Here we collect 10 point defects in crystals that contain germanium and list their defect formation energy, maximum shift of a host atom and outward shift of the neighbours. All values were calculated with MACE-MPA-0, using MACE.

| crystal | crystal structure | defect | defect formation energy (eV) | max. shift of a host atom (Å) | mean outward shift of neighbours (Å) |
|---|---|---|---|---|---|
| SiGe7 | Amm2 | Si-on-Ge antisite (site 2 of 5), cell of 32 atoms | 0.1 | 0.052 | -0.05 |
| SiGeSn | P3m1 | Sn-on-Si antisite (next to 4 Sn), cell of 24 atoms | 0.1 | 0.232 | 0.16 |
| Li2Ga2SiGe | P-4m2 | Si vacancy, cell of 23 atoms | 1.0 | 1.905 | 0.15 |
| Ti4Si3Ge | Fmmm | Ti vacancy (site 1 of 2), cell of 31 atoms | 1.4 | 0.223 | -0.07 |
| Cr3Ge | Pm-3n | Cr vacancy, cell of 31 atoms | 1.4 | 0.076 | 0.00 |
| Si3Ge3Sn2 | Pm | Sn vacancy (site 1 of 2), cell of 31 atoms | 1.4 | 1.296 | -0.47 |
| Si3Ge4Sn | P3m1 | Si vacancy (next to 4 Si), cell of 31 atoms | 2.1 | 1.999 | -0.56 |
| SiGe | R3m | Ge vacancy (next to 1 Ge and 3 Si), +0.5% biaxial strain in the (0001) plane, cell of 31 atoms | 2.4 | 0.515 | -0.31 |
| Si11Ge | Cm | Si vacancy (site 9 of 11), cell of 35 atoms | 2.7 | 0.260 | -0.23 |
| Ge2N2O | Cmc2_1 | O vacancy, cell of 29 atoms | 3.7 | 0.280 | -0.25 |

Compare defect formation energy and outward shift of the neighbours and you find that the higher the defect formation energy, the smaller the outward shift of the neighbours, in most but not all cases. A counterexample is the Si vacancy in Si11Ge, which has a higher defect formation energy than the Sn vacancy in Si3Ge3Sn2 (2.7 eV against 1.4 eV) and still an outward shift of the neighbours that is larger (-0.23 Å against -0.47 Å).